### Table of longitudinal speed of sound, Poisson's ratio, Young's modulus and elastic constant C12 for crystals of three elements

The values of longitudinal speed of sound, Poisson's ratio, Young's modulus and elastic constant C12 shown here for 11 crystals of three elements come from PET-OMAD-S calculations carried out in UPET.

| crystal | structure | longitudinal speed of sound (km/s) | Poisson's ratio | Young's modulus (GPa) | C12 (GPa) |
|---|---|---|---|---|---|
| HgPbTe2 | R-3m | 2.57 | 0.3821 | 32.1 | 39.15 |
| Cd5Te4Se | R3m | 3.21 | 0.3499 | 37.2 | 31.53 |
| MgAgSn | half-Heusler | 3.69 | 0.3606 | 50.2 | 51.67 |
| Li2CuSb | P6_3/mmc | 4.24 | 0.2309 | 72.4 | 43.78 |
| Li2ZrF6 | P-31m | 5.40 | 0.2417 | 90.4 | 28.71 |
| YAl2Si2 | P-3m1 | 6.22 | 0.2983 | 97.4 | 58.10 |
| Al3InP4 | I-42m | 6.47 | 0.2915 | 97.8 | 61.62 |
| Hf3Si3N8 | P31c | 5.70 | 0.3904 | 106.2 | 153.38 |
| Ta2CS | R-3m | 4.84 | 0.3494 | 183.5 | 105.05 |
| NbFeSb | half-Heusler | 5.32 | 0.2985 | 185.2 | 84.95 |
| SnPbO3 | cubic perovskite | 5.36 | 0.2791 | 206.7 | 92.46 |

On the whole, crystals with a higher Young's modulus also have a higher elastic constant C12, though the trend is not strict. One exception is Li2ZrF6 against HgPbTe2: Li2ZrF6 has the higher Young's modulus (90.4 GPa against 32.1 GPa), yet its elastic constant C12 is lower, at 28.71 GPa compared with 39.15 GPa. Of all the entries, Hf3Si3N8 comes out with the highest elastic constant C12 (153.38 GPa) and Li2ZrF6 with the lowest elastic constant C12 (28.71 GPa).